PBE calculations in VASP 6.6.1 gave the lattice parameter a and density listed here for 6 crystals of space group P-43m that contain hydrogen. Mean atomic mass comes from the formula, not from the calculations.

```
crystal  a (Å)  density (g/cm³)  mean atomic mass (u)
In4H3     5.11              5.8                  66.0
Zn4H      4.04              6.6                  52.5
AlH5      3.47              1.3                   5.3
H4BrN     4.07              2.4                  16.3
RuH4Cl    4.21              3.1                  23.4
ScH5      3.62              1.7                   8.3
```

Broadly, lattice parameter a and mean atomic mass rise together, so a larger lattice parameter a usually means a higher mean atomic mass. Compare H4BrN and Zn4H: the lattice parameter a is 4.07 Å against 4.04 Å, so larger for H4BrN, but the mean atomic mass of H4BrN, 16.3 u, is lower than the 52.5 u of Zn4H.

The largest lattice parameter a belongs to In4H3 (5.11 Å), the smallest to AlH5 (3.47 Å). Zn4H and H4BrN have nearly the same lattice parameter a (4.04 Å, 4.07 Å) but clearly different mean atomic masses (52.5 u, 16.3 u).